For 17 crystals with the wurtzite structure, band gap, lattice parameter c and bulk modulus were calculated with LDA using CP2K. The results are given below.

| crystal | band gap (eV) | c (Å) | bulk modulus (GPa) |
|---|---|---|---|
| InP | 0.6 | 6.7728 | 70.6 |
| ZnSe | 1.3 | 6.4848 | 71.2 |
| BN | 5.0 | 4.1788 | 393.9 |
| InAs | 0.0 | 7.0156 | 59.4 |
| SiC | 2.2 | 5.0105 | 229.5 |
| HgSe | 0.0 | 7.0386 | 56.6 |
| CuO | 0.0 | 5.3355 | 163.3 |
| ZnS | 2.1 | 6.1606 | 86.5 |
| CdO | 0.0 | 5.6298 | 110.5 |
| GaN | 2.0 | 5.1677 | 198.8 |
| InSb | 0.0 | 7.5051 | 46.5 |
| ZnTe | 1.4 | 6.9968 | 55.0 |
| AlP | 1.8 | 6.2990 | 88.6 |
| MgS | 3.1 | 6.4298 | 58.6 |
| ZnO | 0.7 | 5.1875 | 157.9 |
| GaAs | 0.4 | 6.5327 | 73.5 |
| SiGe | 0.4 | 6.3811 | 86.0 |

- Lattice parameter c and bulk modulus tend to move in opposite directions in this table.
- The tendency does not hold for InP compared with MgS. Although the lattice parameter c of InP is larger (6.7728 Å against 6.4298 Å), its bulk modulus, 70.6 GPa, is higher than the 58.6 GPa of MgS.
- In the series InP 70.6 GPa, InAs 59.4 GPa, InSb 46.5 GPa, one element is replaced by the next one down its group at each step, and the bulk modulus falls at every step.